**Computed surface energy and mean nearest-neighbour distance for films that contain copper**

Below are 10 films that contain copper. For each one the table gives the surface energy and mean nearest-neighbour distance, as calculated with PET-OMat-S in UPET 0.3.1.

| crystal | crystal structure | film | surface energy (J/m²) | mean nearest-neighbour distance (Å) |
|---|---|---|---|---|
| Al2Cu(10-10) | CdI2 type | 12.5 Å | 1.03 | 2.513 |
| Cu3Au(11-20) | R-3m | 8.1 Å | 1.20 | 2.501 |
| AlCu(100) | C2/m | 17.3 Å | 0.77 | 2.582 |
| ZnNiCuPt(110) | Pmm2 | 6.5 Å | 1.36 | 2.569 |
| Co3NiCu(010) | Imm2 | 3.5 Å | 2.28 | 2.390 |
| CoCuSi2(010) | Pmn2_1 | 10.4 Å | 1.58 | 2.315 |
| CoCu3(110) | Pmmm | 4.1 Å | 1.54 | 2.432 |
| CuAg2Sn(100) | Pmmn | 4.7 Å | 0.64 | 2.791 |
| Th2Cu(101) | I4/mcm | 11.1 Å | 1.05 | 2.914 |
| CuAuSn2(11-20) | P-3m1 | 8.6 Å | 0.69 | 2.671 |

A larger mean nearest-neighbour distance mostly comes with a lower surface energy in this table, though not in every case. Exceptions exist. Take Th2Cu(101): its mean nearest-neighbour distance, 2.914 Å, is larger than that of AlCu(100), 2.582 Å. Yet its surface energy, 1.05 J/m², is higher than that of AlCu(100), 0.77 J/m².